# Table of band gaps for crystals that contain indium

We look at 9 crystals that contain indium. The table gives their band gaps. The values were calculated in VASP 6.6.1 with rSCAN. The atomic positions and cells had already been relaxed with PBEsol. Note the mean atomic mass column. It is taken from the formula, not from the calculations.

\begin{tabular}{lrr}
\hline
crystal & band gap (eV) & mean atomic mass (u) \\
\hline
InAu2Pd (P4/mmm) & 0.0 & 154 \\
InTlTeSe (Ima2) & 0.7 & 131 \\
ScIn2SbTe3Se3 (Imm2) & 0.0 & 102 \\
Lu2GaInSe6 (P-6m2) & 0.0 & 101 \\
GaIn (CsCl type) & 0.0 & 92 \\
MgGaInSnN4 (Pm) & 0.9 & 48 \\
Al5InAs3P3 (P1) & 1.8 & 47 \\
CrIn2O6 (P-31m) & 0.5 & 42 \\
Al5In3O12 (P1) & 3.6 & 34 \\
\hline
\end{tabular}

The mean atomic mass and the band gap mostly move in opposite ways. A crystal with a higher mean atomic mass usually has a smaller band gap. The trend fails for InTlTeSe and GaIn. Their mean atomic mass values are 131 u and 92 u. Their band gap values are 0.7 eV and 0.0 eV. The band gap of InTlTeSe is larger, although its mean atomic mass is higher.